## Table of effective hole mass and volume per atom for crystals that contain aluminium

Below are the effective hole mass and volume per atom of 8 crystals that contain aluminium. Every value was computed with LDA using SIESTA 5.4.2.

```
crystal              hole mass (mₑ)  volume per atom (Å³)
Al3BN4 (Cmc2_1)               0.671                   9.0
Sc3Al2N5 (Immm)               0.413                   9.8
AlGaS3 (R32)                  0.574                  17.3
Al3AsP2 (Imm2)                0.345                  20.9
NaAlS2 (I-42d)                0.689                  21.3
AlAs (zinc blende)            0.232                  22.6
Al3AgAs2Se2 (P-4m2)           0.319                  23.3
AlIn4P5 (R3m)                 0.181                  24.1
```

There is a general tendency here: where the volume per atom is larger, the effective hole mass is usually smaller. This does not hold for NaAlS2 and Sc3Al2N5. The volume per atom of NaAlS2 is larger (21.3 Å³ against 9.8 Å³), but its effective hole mass of 0.689 mₑ is larger than the 0.413 mₑ of Sc3Al2N5.